For 13 crystals that contain oxygen, the table gives the densities of states near the Fermi level obtained from r2SCAN+SOC calculations in VASP. Before these calculations, all structures were relaxed with r2SCAN. The column of mean atomic mass needs no calculation, since it follows from the formula.

| crystal | structure | DOS within 0.2 eV of the Fermi level (states/eV per atom) | mean atomic mass (u) |
|---|---|---|---|
| TiO | P-62m | 0.11 | 31.93 |
| MnO | wurtzite | 0.04 | 35.47 |
| NiO | CsCl type | 1.02 | 37.35 |
| Sr2LiRuO6 | I4/m | 0.37 | 37.92 |
| ZnO | CsCl type | 0.14 | 40.69 |
| Sr2CaRuO6 | I4/m | 0.32 | 41.24 |
| SrCo2O3 | Cmmm | 0.44 | 42.25 |
| SrCu2O3 | Cmmm | 0.31 | 43.78 |
| VIrO4 | Cmmm | 0.54 | 51.19 |
| ZrO | P-62m | 0.03 | 53.61 |
| IrRuO4 | Cmmm | 0.45 | 59.55 |
| BaIrO3 | cubic perovskite | 0.59 | 75.51 |
| Bi2TeO2 | I4/mmm | 0.05 | 115.51 |

The highest density of states near the Fermi level in the table belongs to NiO (1.02 states/eV per atom), the lowest to ZrO (0.03 states/eV per atom). Between the density of states near the Fermi level and the mean atomic mass, no clear relation can be seen in these results. On average, the density of states near the Fermi level is 0.53 states/eV per atom for the 3 crystals that contain iridium and 0.28 states/eV per atom for the rest.